### Computed volume per atom and minimum direct gap for a set of crystals with the half-Heusler structure

What follows is a table of 12 crystals with the half-Heusler structure together with their volume per atom and minimum direct gap, each value calculated with SCAN in GPAW 26.7.0.

```
crystal  volume per atom (Å³)  minimum direct gap (eV)
ZrIrAs                  18.65                    0.483
ZrInAu                  22.09                    0.981
ZrTeO                   21.26                    1.157
TiInAu                  20.28                    1.170
HfIrSb                  20.20                    1.228
YNiSb                   20.71                    1.352
HfNiSn                  18.30                    1.399
LiAlGe                  17.79                    1.756
ZrIrSb                  20.57                    1.903
TiIrSb                  18.77                    1.982
NaSrSb                  36.84                    2.047
RbNaSe                  35.64                    2.370
```

Within this set of crystals, the minimum direct gap does not depend on the volume per atom in any evident manner. The comparison of ZrIrAs with TiIrSb shows that nearly equal volume per atom (18.65 Å³ against 18.77 Å³) can come with a clearly different minimum direct gap (0.483 eV against 1.982 eV).

The series TiIrSb 18.77 Å³, ZrIrSb 20.57 Å³, HfIrSb 20.20 Å³ differs in a single element that descends one group, but along it the volume per atom does not move consistently in either direction. Looking at the volume per atom column, NaSrSb stands at the top with 36.84 Å³, whereas LiAlGe, at 17.79 Å³, has the smallest volume per atom of the table.